### Table of lattice parameter a and band gap for crystals of space group Pm that contain fluorine

Values of lattice parameter a and band gap are given for 7 crystals of space group Pm that contain fluorine. All were calculated with PBEsol in GPAW 26.7.0.

| crystal | a (Å) | band gap (eV) |
|---|---|---|
| HfVN2F2 | 4.756 | 0.00 |
| CsGeI2F | 5.966 | 0.89 |
| Ba4Cl5F3 | 7.440 | 5.13 |
| Mo2Sn2N5F5 | 6.786 | 0.27 |
| Ba3CdF8 | 6.614 | 4.69 |
| BaSr2PbHF7 | 7.136 | 3.79 |
| Ba4Cl3F5 | 7.045 | 5.60 |

Where the band gap is larger, the lattice parameter a is mostly larger as well. The tendency does not hold in every case. Compare CsGeI2F and Mo2Sn2N5F5: the former has the larger band gap (0.89 eV against 0.27 eV), but its lattice parameter a is smaller (5.966 Å against 6.786 Å). The lattice parameter a is largest for Ba4Cl5F3 (7.440 Å) and smallest for HfVN2F2 (4.756 Å).

As a rule, PBEsol gives band gaps smaller than those measured.